Each row holds one of 12 crystals that contain aluminium. The columns give the mean nearest-neighbour distance, density and band gap, calculated with optB88-vdW in CP2K 2026.2.

| crystal | structure | mean nearest-neighbour distance (Å) | density (g/cm³) | band gap (eV) |
|---|---|---|---|---|
| AlGaIn2Sb4 | Pm | 2.7461 | 5.039 | 0.0 |
| NbAlRu2 | Heusler | 2.6869 | 8.953 | 0.0 |
| AlCu | WC type | 2.6027 | 5.378 | 0.0 |
| Al3GaSb3P | R3m | 2.5435 | 4.106 | 0.3 |
| Al4Sb3P | P-43m | 2.5431 | 3.795 | 0.8 |
| AlCd2AgSe4 | I-42m | 2.5240 | 5.056 | 0.7 |
| AlInAsP | R3m | 2.5014 | 4.107 | 0.5 |
| Al5GaInAs6P | Cm | 2.4670 | 3.962 | 1.1 |
| Al3AsP2 | P3m1 | 2.3932 | 2.792 | 1.5 |
| YScAl2N4 | P2/m | 2.1566 | 4.691 | 0.7 |
| AlGaIn2N4 | Pm | 1.9940 | 5.853 | 0.7 |
| Al2GaN3 | I-4m2 | 1.9144 | 4.162 | 3.1 |

- The band gap and the mean nearest-neighbour distance tend to move in opposite directions. Where the band gap is larger, the mean nearest-neighbour distance is mostly smaller.
- Al5GaInAs6P and AlGaIn2N4 form an exception. The band gap of Al5GaInAs6P is 1.1 eV, against 0.7 eV for AlGaIn2N4. The mean nearest-neighbour distance of Al5GaInAs6P is 2.4670 Å, which is larger than the 1.9940 Å of AlGaIn2N4.
- Another exception is the pair of Al4Sb3P and AlInAsP. Al4Sb3P has the larger band gap, with 0.8 eV against 0.5 eV. Yet the mean nearest-neighbour distance of Al4Sb3P is larger, with 2.5431 Å against 2.5014 Å.
- The largest mean nearest-neighbour distance in the table belongs to AlGaIn2Sb4, at 2.7461 Å. The smallest belongs to Al2GaN3, at 1.9144 Å.